Table of ionisation energy, minimum direct gap and electron affinity for films with (100) faces

I computed the ionisation energy, minimum direct gap and electron affinity of 10 films with (100) faces at the PBEsol+D3(BJ) level with SIESTA, and the table below summarizes the values. The structures used here are those obtained from an earlier relaxation with PBEsol.

| crystal | crystal structure | film | ionisation energy (eV) | minimum direct gap (eV) | electron affinity (eV) |
|---|---|---|---|---|---|
| Al2O3(100) | C2/m | 11.5 Å | 7.06 | 4.4 | 2.79 |
| MgGeO3(100) | Pnma | 7.7 Å | 6.43 | 2.0 | 4.49 |
| Ga3As2P(100) | Pmn2_1 | 7.9 Å | 5.02 | 1.3 | 3.96 |
| Al3SbAs2(100) | Imm2 | 8.3 Å | 5.10 | 1.2 | 4.11 |
| NaAgO2(100) | C2/m | 5.6 Å | 5.53 | 0.9 | 4.89 |
| AlGa2Sb3(100) | Imm2 | 8.7 Å | 4.56 | 0.8 | 3.91 |
| Zn3Hg3Te2Se4(100) | – | 11 Å, Te at the surface | 4.79 | 0.7 | 4.13 |
| AgAuTe(100) | Cmcm | 8.8 Å | 4.79 | 0.6 | 4.15 |
| KCuS2(100) | Cmcm | 13.5 Å | 4.55 | 0.3 | 4.36 |
| Ga2InSb2P(100) | I-4m2 | 8.5 Å | 4.35 | 0.2 | 4.17 |

Al2O3(100) has the largest minimum direct gap in the table, at 4.4 eV, while the smallest minimum direct gap, 0.2 eV, belongs to Ga2InSb2P(100). In general, the minimum direct gap is larger where the ionisation energy is higher, though not in every case. The tendency does not hold for NaAgO2(100) and Ga3As2P(100). The ionisation energy of NaAgO2(100) is higher (5.53 eV, against 5.02 eV for Ga3As2P(100)). Its minimum direct gap is smaller (0.9 eV, against 1.3 eV).